# Table of change in volume per atom and distance to the site's neighbours for point defects in crystals that contain thallium

This report covers 7 point defects in crystals that contain thallium. Their change in volume per atom and distance to the site's neighbours were obtained from PBE calculations carried out with VASP.

| crystal | crystal structure | defect | change in volume (%) | mean distance to neighbours (Å) |
|---|---|---|---|---|
| TlAgTe | Pnma | 12.5% Cd | 0.3 | 3.6058 |
| Sr2TlAsI2 | P-6m2 | In-doped, +0.75% biaxial strain in the (0001) plane, cell of 24 atoms | -0.1 | 3.5362 |
| InTl | R-3m | Zn-doped, cell of 32 atoms | -1.6 | 3.3764 |
| TlI | rock salt | Te-doped, cell of 32 atoms | -2.1 | 3.3724 |
| TlBiS2 | R-3m | 25% P, +1.5% biaxial strain in the (0001) plane | -4.1 | 2.9221 |
| Tl2SnAs2S6 | P-3 | Pb-doped, cell of 33 atoms | 0.8 | 2.7015 |
| Tl3AsSe3 | R3m | S-doped, cell of 28 atoms | -0.5 | 2.2607 |

- In the distance to the site's neighbours column the two ends are TlAgTe with 12.5% Cd and S-doped Tl3AsSe3: TlAgTe with 12.5% Cd has the largest distance to the site's neighbours with 3.6058 Å, and S-doped Tl3AsSe3 the smallest distance to the site's neighbours with 2.2607 Å.
- Taken side by side, the change in volume per atom and the distance to the site's neighbours of these crystals scatter without a clear pattern.
- If we split the table into the 3 crystals that contain arsenic and the rest, the mean distance to the site's neighbours comes out at 2.8328 Å and 3.3192 Å respectively.